Listed below are 9 crystals with the wurtzite structure with their elastic constant C33 and lattice parameter a, as obtained from WC calculations in SIESTA.

```
crystal  C33 (GPa)  a (Å)
HgTe         67.54  4.659
InSb         83.53  4.624
MgTe         57.11  4.579
AlSb        112.19  4.366
GaSb        106.95  4.335
InP         127.79  4.176
CdS         105.18  4.114
ZnSe        118.11  4.016
SiC         544.63  3.091
```

Of all entries, HgTe has the largest lattice parameter a, 4.659 Å, and SiC the smallest lattice parameter a, 3.091 Å. Crystals with a higher elastic constant C33 tend to have a smaller lattice parameter a. The tendency does not hold in every case. Compare AlSb and CdS: the former has the higher elastic constant C33 (112.19 GPa against 105.18 GPa), but its lattice parameter a is larger (4.366 Å against 4.114 Å). In AlSb 4.366 Å, GaSb 4.335 Å, InSb 4.624 Å, where one element is replaced by members further down its group, the lattice parameter a rises at some steps and falls at others.